### Mean nearest-neighbour distance and minimum optical phonon frequency of crystals of space group C222

Each row is one of 21 crystals of space group C222, and the columns give its mean nearest-neighbour distance and minimum optical phonon frequency as calculated with SevenNet-0 using SevenNet 0.13.0.

\begin{tabular}{lrr}
\hline
crystal & mean nearest-neighbour distance (Å) & min. optical phonon at Γ (cm⁻¹) \\
\hline
GeC2O6 & 1.42 & -223.7 \\
ZrTiV2O8 & 1.94 & -222.4 \\
Ga3InGe2S8 & 2.42 & -191.2 \\
Ti3VO8 & 1.94 & -142.5 \\
TiGe2O6 & 1.76 & -66.8 \\
Hf2GeO6 & 1.84 & -64.2 \\
Ti2GeO6 & 1.78 & -38.2 \\
TiSi2O6 & 1.65 & -28.2 \\
Ti2CO6 & 1.58 & 21.9 \\
Zr2GeO6 & 1.86 & 40.0 \\
ZrHfNb2O8 & 2.05 & 51.1 \\
Zr2HfNbO8 & 2.07 & 56.1 \\
In6P5N & 2.43 & 58.0 \\
TaNbV2O8 & 2.01 & 65.5 \\
Ti3WO8 & 1.96 & 67.0 \\
Al4Ga2As4PN & 2.26 & 68.8 \\
MgZn3Cd2O6 & 2.04 & 81.2 \\
Ta2NbSi6 & 2.58 & 84.6 \\
Fe5Ni3 & 2.49 & 95.1 \\
ZrTi2MoSi8 & 2.56 & 107.1 \\
Al6P5N & 2.19 & 130.8 \\
\hline
\end{tabular}

The minimum optical phonon frequency ranges from -223.7 cm⁻¹ for GeC2O6 up to 130.8 cm⁻¹ for Al6P5N. As a rule, the higher the minimum optical phonon frequency, the larger the mean nearest-neighbour distance, though not without exceptions. Not every pair follows this. For Zr2GeO6 and Ga3InGe2S8 the minimum optical phonon frequency is 40.0 cm⁻¹ and -191.2 cm⁻¹, and the mean nearest-neighbour distance is 1.86 Å and 2.42 Å, so Zr2GeO6 has the higher minimum optical phonon frequency but the smaller mean nearest-neighbour distance. Compare Ti2GeO6 -38.2 cm⁻¹, Zr2GeO6 40.0 cm⁻¹, Hf2GeO6 -64.2 cm⁻¹: one element moves down its group, yet the minimum optical phonon frequency changes direction along the way. The table lists imaginary frequencies as negative numbers. If one appears, the structure is not stable in this form. Some of these crystals exist only on paper, and calculations like these do not show which of them can be made.